The entries in the table are the shear modulus and volume per atom of 18 crystals that contain selenium, computed with optB88-vdW in CP2K.

| crystal | shear modulus (GPa) | volume per atom (Å³) |
|---|---|---|
| RuSe2 (Pa-3) | 90 | 18.49 |
| MoSeS (P3m1) | 30 | 19.82 |
| TiSeS (P3m1) | 25 | 20.98 |
| RuSe2 (P6_3/mmc) | 16 | 21.23 |
| Ti3Se5S (P3m1) | 23 | 21.96 |
| TaSe2 (Pa-3) | 38 | 22.03 |
| CdSe (rock salt) | 29 | 23.97 |
| HfSe2 (Pa-3) | 36 | 24.11 |
| MoTeSe (P6_3mc) | 26 | 24.33 |
| NbWTe2Se2 (P3m1) | 21 | 25.08 |
| SnSeS (P3m1) | 19 | 25.49 |
| CdPbSe2 (P4/mmm) | 25 | 27.62 |
| As2Te2Se (R-3m) | 22 | 28.05 |
| CdPb3Se4 (Pm-3m) | 25 | 29.41 |
| CdSe (zinc blende) | 13 | 29.99 |
| InSe (P-6m2) | 13 | 30.82 |
| InSe (R3m) | 14 | 30.85 |
| Cd4TeSe3 (P-43m) | 13 | 31.57 |

On the whole, the shear modulus is lower where the volume per atom is larger. The trend does not hold for CdPbSe2 and RuSe2 (P6_3/mmc). With 27.62 Å³, CdPbSe2 has the larger volume per atom (against 21.23 Å³ for RuSe2 (P6_3/mmc)), but its shear modulus is higher: 25 GPa against 16 GPa.